## Calculated electron affinity, minimum direct gap and ionisation energy of films that contain oxygen

Here 6 films that contain oxygen are set out with their electron affinity, minimum direct gap and ionisation energy. None of these figures is measured: each was computed with HSEsol in VASP. All geometries were taken from earlier relaxations with LDA.

| crystal | crystal structure | film | electron affinity (eV) | minimum direct gap (eV) | ionisation energy (eV) |
|---|---|---|---|---|---|
| Mg2CdO3(10-10) | P-3m1 | 10.6 Å | 3.766 | 0.46 | 4.215 |
| ScAlCu2O4(11-20) | P-3m1 | 7.5 Å | 1.929 | 3.10 | 4.952 |
| HfTiO4(100) | I-4m2 | 5.8 Å | 3.538 | 4.46 | 7.726 |
| TaNO(001) | P2_1/c | 10.1 Å | 4.903 | 2.86 | 7.728 |
| Hf3TiO8(010) | Immm | 10.0 Å | 4.637 | 3.80 | 8.368 |
| SiO2(001) | P4_12_12 | 5.2 Å | 3.833 | 5.17 | 8.959 |

The minimum direct gap is largest for SiO2(001) (5.17 eV) and smallest for Mg2CdO3(10-10) (0.46 eV). As a general tendency, where the ionisation energy is higher, the minimum direct gap is larger too. Compare TaNO(001) with ScAlCu2O4(11-20): TaNO(001) has the higher ionisation energy, 7.728 eV as against 4.952 eV, and yet its minimum direct gap (2.86 eV) is smaller than that of ScAlCu2O4(11-20) (3.10 eV).